## Density and volume per atom for a set of crystals that contain oxygen

We calculated the density and volume per atom for 8 crystals that contain oxygen and collected the results in the table below. The method was PBE, and the program was the unnamed code. Note for beginners: the mean atomic mass was obtained from the chemical formula alone, not from the calculations. The volumes we obtained with PBE were likely to be a little larger than measured ones, so the densities were likely a little too low.

| crystal | structure | mean atomic mass (u) | density (g/cm³) | volume per atom (Å³) |
|---|---|---|---|---|
| MgCd5O6 | Pmmm | 57 | 7.279 | 13.0 |
| SnO2 | Pa-3 | 50 | 7.248 | 11.5 |
| La2NbO3 | P-4m2 | 70 | 6.886 | 16.8 |
| MgSnO2 | P-3m1 | 44 | 5.572 | 13.0 |
| Al3TeO4 | Pm-3m | 34 | 3.929 | 14.4 |
| Sr2AlO | P6/mmm | 55 | 3.585 | 25.3 |
| KZnWO4 | F-43m | 50 | 3.525 | 23.7 |
| TiO | P4/mmm | 32 | 3.170 | 16.7 |

Looking down the density column, we found the largest value for MgCd5O6 (7.279 g/cm³) and the smallest for TiO (3.170 g/cm³). As a rule, a larger volume per atom went along with a lower density in this table. The rule was a tendency, and it had exceptions.

The trend breaks for La2NbO3 and Al3TeO4. Although the volume per atom of La2NbO3 is larger (16.8 Å³, compared with 14.4 Å³ for Al3TeO4), the density of La2NbO3 is higher (6.886 g/cm³, compared with 3.929 g/cm³). At first it may seem odd that La2NbO3 was denser than Al3TeO4 while taking up more volume per atom. The explanation was the mass of its atoms, which averaged 70 u, against 34 u for Al3TeO4. Density is mean atomic mass divided by volume per atom, and here the mass won. Two crystals with nearly equal volume per atom were La2NbO3 and TiO (16.8 Å³ and 16.7 Å³). Even so, the density of La2NbO3 was 6.886 g/cm³ and that of TiO was 3.170 g/cm³.